Films with (11-20) faces: electron affinity, mean nearest-neighbour distance and band gap

For 8 films with (11-20) faces, the electron affinity, mean nearest-neighbour distance and band gap were calculated with PBEsol using VASP and are given below.

| crystal | crystal structure | film | electron affinity (eV) | mean nearest-neighbour distance (Å) | band gap (eV) |
|---|---|---|---|---|---|
| GaInTe2(11-20) | R-3m | 4.3 Å | 4.78 | 2.8544 | 0.4 |
| NaYS2(11-20) | R-3m | 5.9 Å | 2.90 | 2.6656 | 1.6 |
| Hg2TeSe(11-20) | R3m | 4.5 Å | 3.96 | 2.6334 | 1.2 |
| Cd5Te2SeS2(11-20) | R3m | 6.5 Å | 4.02 | 2.5631 | 1.5 |
| LiAgCl2(11-20) | R-3m | 7.4 Å | 3.33 | 2.4313 | 2.5 |
| Ga5As3P2(11-20) | R3m | 7.9 Å | 4.13 | 2.3826 | 1.0 |
| GaAlP2(11-20) | R3m | 5.8 Å | 5.18 | 2.3373 | 0.4 |
| AlBiO3(11-20) | R3c | 5.4 Å | 2.10 | 1.8674 | 2.3 |

With 2.8544 Å, the mean nearest-neighbour distance of GaInTe2(11-20) is the largest in the table. That of AlBiO3(11-20), 1.8674 Å, is the smallest. The band gap shows no clear dependence on the mean nearest-neighbour distance among these crystals.